For 9 antimony vacancies in crystals that contain phosphorus, the outward shift of the neighbours, defect formation energy and maximum shift of a host atom were calculated with MACE-MPA-0 using MACE 0.3.16, and the results are collected in the table below.

| crystal | crystal structure | defect | mean outward shift of neighbours (Å) | defect formation energy (eV) | max. shift of a host atom (Å) |
|---|---|---|---|---|---|
| Ga4SbAsP2 | I-4 | Sb vacancy, cell of 31 atoms | -0.306 | 2.494 | 0.8 |
| Ga3Sb2P | P3m1 | Sb vacancy (site 3 of 4), cell of 35 atoms | -0.802 | 1.993 | 3.0 |
| Ga4Sb2AsP | Cm | Sb vacancy (site 2 of 2), cell of 31 atoms | -0.545 | 1.698 | 0.7 |
| In3Sb2P | P3m1 | Sb vacancy (site 1 of 2), cell of 23 atoms | -0.568 | 1.658 | 1.2 |
| In5Sb2AsP2 | Cm | Sb vacancy (site 1 of 2), cell of 29 atoms | -0.552 | 1.618 | 0.7 |
| AlGa2SbP2 | P3m1 | Sb vacancy, cell of 23 atoms | -0.370 | 1.355 | 0.6 |
| In3SbP2 | I-4m2 | Sb vacancy, cell of 29 atoms | -0.543 | 1.089 | 0.6 |
| GaInSbP | R3m | Sb vacancy (next to 1 Ga and 3 In), cell of 31 atoms | -0.325 | 0.942 | 0.6 |
| Ga2InSbP2 | P3m1 | Sb vacancy, cell of 23 atoms | -0.336 | -0.030 | 0.6 |

Taken as a whole, the table suggests that a higher defect formation energy usually accompanies a larger maximum shift of a host atom. The Sb vacancy in Ga3Sb2P and the Sb vacancy in Ga4SbAsP2 illustrate an exception: the maximum shift of a host atom of the Sb vacancy in Ga3Sb2P (3.0 Å) is larger than that of the Sb vacancy in Ga4SbAsP2 (0.8 Å), but the defect formation energy of the Sb vacancy in Ga3Sb2P (1.993 eV) is lower than that of the Sb vacancy in Ga4SbAsP2 (2.494 eV). If the table is divided according to whether the crystals contain indium, the 5 that do have a mean defect formation energy of 1.055 eV and the rest 1.885 eV. The defect formation energy ranges from -0.030 eV for the Sb vacancy in Ga2InSbP2 up to 2.494 eV for the Sb vacancy in Ga4SbAsP2.

The defects are neutral, and their energies are for atoms exchanged with the pure elements.